### A table of elastic constant C12 and lattice parameter a for crystals with the hcp structure

Below are 9 crystals with the hcp structure. For each one the table gives the elastic constant C12 and lattice parameter a, as calculated with MEAM in LAMMPS 22 Jul 2025.

```
crystal,C12 (GPa),a (Å)
Li,11.94,3.108
Mg,26.05,3.209
Y,30.08,3.646
Al,60.14,2.832
Ti,80.59,2.945
Ni,139.32,2.484
Co,140.45,2.502
Pd,169.66,2.741
Pt,241.25,2.760
```

Of all entries, Pt has the highest elastic constant C12 at 241.25 GPa, and Li has the lowest elastic constant C12 at 11.94 GPa. There is a general tendency for the elastic constant C12 to be lower in crystals whose lattice parameter a is larger. Exceptions exist. For Pt, the lattice parameter a is 2.760 Å and the elastic constant C12 241.25 GPa, for Ni they are 2.484 Å and 139.32 GPa, so the lattice parameter a of Pt is larger while its elastic constant C12 is higher.